Below are 9 crystals that contain cadmium with their densities. The values come from PBE calculations run in VASP 6.6.1. No calculation lies behind the mean atomic mass. It follows directly from the formula.

```json
[
  {"crystal": "CrAl3Cd2S8 (R-3m)", "density (g/cm³)": 3.68, "mean atomic mass (u)": 44},
  {"crystal": "Ca3CdF8 (Cmmm)", "density (g/cm³)": 3.82, "mean atomic mass (u)": 32},
  {"crystal": "MgCdCo4O6 (Cm)", "density (g/cm³)": 5.12, "mean atomic mass (u)": 39},
  {"crystal": "Cd6TeSe3S2 (Cm)", "density (g/cm³)": 5.49, "mean atomic mass (u)": 92},
  {"crystal": "Cd4PbSe5 (Imm2)", "density (g/cm³)": 5.50, "mean atomic mass (u)": 105},
  {"crystal": "Cd3TeSe2 (P-3m1)", "density (g/cm³)": 6.81, "mean atomic mass (u)": 104},
  {"crystal": "ZnCdCu2O4 (P4/mmm)", "density (g/cm³)": 6.99, "mean atomic mass (u)": 46},
  {"crystal": "CdFe4PbB4 (Cmmm)", "density (g/cm³)": 8.70, "mean atomic mass (u)": 59},
  {"crystal": "Cd3HgPd3Sn (Pm)", "density (g/cm³)": 10.58, "mean atomic mass (u)": 122}
]
```

As a rule here, the density is higher in crystals whose mean atomic mass is higher. Not every crystal fits. Cd4PbSe5 has the higher mean atomic mass (105 u, against 59 u for CdFe4PbB4) but the lower density (5.50 g/cm³, against 8.70 g/cm³).

Cd4PbSe5 has the heavier atoms, yet it is the less dense of the two. The reason is that its atoms take up more room: 31.78 Å³ per atom against 11.19 Å³ for CdFe4PbB4. The density ranges from 3.68 g/cm³ for CrAl3Cd2S8 to 10.58 g/cm³ for Cd3HgPd3Sn.